For each of 12 crystals of three elements, the workflow calculated the bulk modulus, shear modulus and mean nearest-neighbour distance with PET-OMat-S, using UPET. The results are collected in the following table.

```
crystal,structure,bulk modulus (GPa),shear modulus (GPa),mean nearest-neighbour distance (Å)
InCu2Sb,P-6m2,81.30,30.31,2.6136
Ni3Ru2Si10,I4/mmm,158.57,36.00,2.3792
CaRu4Sb12,Im-3,84.94,38.86,2.6941
AlCu12Sn3,P-6m2,109.25,42.25,2.6027
Si6Ge5Sn,P3m1,67.79,45.46,2.4354
Fe2CoNi2,R3m,164.34,60.53,2.5009
Mn2Co5Pt3,P3m1,178.77,67.35,2.4970
Al4Pt3Rh,R3,182.94,74.42,2.5686
Si5SnN8,Pm,175.54,88.00,1.7603
FeCoPd,Imm2,103.53,106.94,2.4938
TaNb3C4,Cmmm,292.68,161.05,2.2399
SiGeC14,Imm2,308.40,279.30,1.5982
```

Comparing the columns shows that a lower shear modulus mostly accompanies a larger mean nearest-neighbour distance, even if the pattern has exceptions. One exception is Al4Pt3Rh compared with Ni3Ru2Si10. Although the mean nearest-neighbour distance of Al4Pt3Rh is larger, at 2.5686 Å against 2.3792 Å, its shear modulus of 74.42 GPa is higher than the 36.00 GPa of Ni3Ru2Si10. Among all entries, CaRu4Sb12 shows the largest mean nearest-neighbour distance and SiGeC14 the smallest mean nearest-neighbour distance, with values of 2.6941 Å and 1.5982 Å respectively.